Substitution energy, maximum gap near the Fermi level and distance to the site's neighbours of oxygen-doped crystals

Calculated substitution energy, maximum gap near the Fermi level and distance to the site's neighbours for 10 oxygen-doped crystals follow. Method: PBEsol, program: unnamed code.

\begin{tabular}{lrrrrr}
\hline
crystal & crystal structure & defect & substitution energy (eV) & max. gap near the Fermi level (eV) & mean distance to neighbours (Å) \\
\hline
MgGeN2 & R-3m & O-doped, cell of 28 atoms & -1.429 & 2.3 & 2.173 \\
AlN & wurtzite & O-doped, +2.4\% biaxial strain in the (0001) plane, cell of 48 atoms & 0.074 & 3.4 & 1.979 \\
HfGe2N4 & Cc & O-doped, cell of 28 atoms & -1.104 & 0.9 & 2.065 \\
Hf3Ge3N8 & Imm2 & O-doped, cell of 28 atoms & -2.435 & 0.7 & 2.127 \\
BC2N & P222\_1 & O-doped, −0.8\% biaxial strain in the (010) plane, cell of 32 atoms & 1.283 & 0.8 & 1.712 \\
Sc3InN4 & P4/mmm & O-doped, cell of 32 atoms & -2.806 & 0.3 & 2.301 \\
YN & P6\_3/mmc & O-doped, cell of 48 atoms & -3.029 & 0.7 & 2.384 \\
Si3Ge3N8 & Cc & O-doped, cell of 28 atoms & -0.466 & 1.7 & 1.906 \\
ScInN2 & P3m1 & O-doped, cell of 36 atoms & -2.293 & 1.1 & 2.341 \\
Al3GaIn2N6 & Cm & O-doped, cell of 36 atoms & -1.400 & 1.2 & 2.040 \\
\hline
\end{tabular}

At the top of the substitution energy range is O-doped BC2N with 1.283 eV. At the bottom is O-doped YN with -3.029 eV. Crystals with a higher substitution energy mostly have a smaller distance to the site's neighbours. Compare O-doped MgGeN2 and O-doped Hf3Ge3N8: substitution energy is -1.429 eV and -2.435 eV, distance to the site's neighbours is 2.173 Å and 2.127 Å. So O-doped MgGeN2 has the higher substitution energy but the larger distance to the site's neighbours.

All defects are neutral. Their energies refer to atoms exchanged with the pure elements.